# Crystals that contain palladium: formation energy and volume per atom

We report here the formation energy and volume per atom of 10 crystals that contain palladium, as calculated at the PBEsol level in VASP. It should be borne in mind that the mean atomic mass is determined by the formula and not by the calculations.

```
crystal         structure  formation energy (eV/atom)  mean atomic mass (u)  volume per atom (Å³)
Co3Pd2PtO6           C2/m                      -0.942                 56.73                 10.08
Pd6SiGe2              P-6                      -0.631                 90.21                 14.51
La2Zn3Ni3PdGe3       P3m1                      -0.492                 81.20                 16.53
FePdSi4              R-3m                      -0.394                 45.77                 14.06
CoPdGe             P4/nmm                      -0.355                 79.33                 13.22
LaCdCuPd            F-43m                      -0.349                105.32                 20.12
NiPdB2             Pmn2_1                      -0.158                 46.68                  9.06
Ni4AgPdSn2            R3m                      -0.086                 85.81                 14.06
Au3Pd2Si3Bi2         P2/m                      -0.075                130.60                 19.25
Co4Ag3Pd             R-3m                       0.374                 83.22                 13.45
```

In general, the volume per atom tends to be larger where the mean atomic mass is higher. The comparison of CoPdGe with FePdSi4 runs counter to this trend. Although CoPdGe has the higher mean atomic mass of the two (79.33 u against 45.77 u), its volume per atom is smaller (13.22 Å³ against 14.06 Å³). LaCdCuPd shows the largest volume per atom (20.12 Å³) and NiPdB2 the smallest (9.06 Å³).